Here we list outward shift of the neighbours and maximum shift of a host atom for 9 zinc vacancies. The calculations used Stillinger-Weber and were run in LAMMPS.

```
crystal      crystal structure                                               defect  mean outward shift of neighbours (Å)  max. shift of a host atom (Å)
ZnCdHgSe3                 Imm2                         Zn vacancy, cell of 29 atoms                                -0.388                           0.47
ZnCdTeSe                  P3m1                         Zn vacancy, cell of 35 atoms                                -0.270                           0.39
Zn4CdS5                    R3m           Zn vacancy (site 4 of 4), cell of 29 atoms                                -0.325                           0.34
Zn6Te5S                  P-4m2           Zn vacancy (site 2 of 3), cell of 23 atoms                                -0.386                           0.39
Zn2SeS                    P3m1  Zn vacancy (next to 3 S and 1 Se), cell of 35 atoms                                 0.068                           0.11
Zn5CdS6                   P3m1           Zn vacancy (site 2 of 5), cell of 35 atoms                                -0.327                           0.35
Zn2CdHg2Te5                 Cm           Zn vacancy (site 1 of 2), cell of 29 atoms                                -0.429                           0.46
Zn3Te2Se                  P3m1           Zn vacancy (site 4 of 6), cell of 35 atoms                                -0.386                           0.42
Zn6TeSe3S2                P3m1           Zn vacancy (site 5 of 6), cell of 35 atoms                                -0.208                           0.30
```

- As a rule of thumb, a larger outward shift of the neighbours comes with a smaller maximum shift of a host atom in this table. Some crystals do not follow it.
- One exception is the Zn vacancy in ZnCdTeSe. It has a larger outward shift of the neighbours than the Zn vacancy in Zn5CdS6 (-0.270 Å against -0.327 Å), but its maximum shift of a host atom is larger (0.39 Å against 0.35 Å).
- For the 5 crystals that contain sulfur, the maximum shift of a host atom averages 0.30 Å. For the remaining crystals it averages 0.43 Å.